# Calculated Young's modulus, density and transverse speed of sound of crystals that contain scandium

Below are the Young's modulus, density and transverse speed of sound of 14 crystals that contain scandium, obtained from MACE-MPA-0+D3(BJ) calculations in MACE.

```
crystal       structure  Young's modulus (GPa)  density (g/cm³)  transverse speed of sound (km/s)
LaLu5Sc2O12          Cm                    154              8.2                               2.7
ScInN2             Imma                    297              6.6                               4.3
YScHf2O7             C2                     73              6.0                               2.1
Sc2AlAg3O6         C2/m                    145              5.8                               3.1
Sc3TaO7            Cmmm                    236              5.5                               4.1
Sc2AlInN4          Pmmm                    339              5.5                               5.0
ScInCu2O4          P312                     94              5.4                               2.5
Sc2CdSnO6         P-3m1                     62              5.2                               2.1
ScZnGaO4           Imma                    187              5.1                               3.7
Y2Sc2AlN5          C2/m                    303              5.1                               4.9
ScZn2Al2InO8       C2/m                    200              5.1                               3.9
Y2Sc3AlN6            Cm                    288              4.9                               4.9
Sc2GaInO6            Cm                    119              4.8                               3.0
Sc7AlN8            Fmm2                    200              3.7                               4.5
```

Crystals with a higher transverse speed of sound tend to have a higher Young's modulus as well. Sc7AlN8 is an exception: its transverse speed of sound is higher than that of Sc3TaO7 (4.5 km/s against 4.1 km/s), yet its Young's modulus is lower (200 GPa against 236 GPa). These calculations say nothing about whether each crystal can be made. Some of them exist only on paper.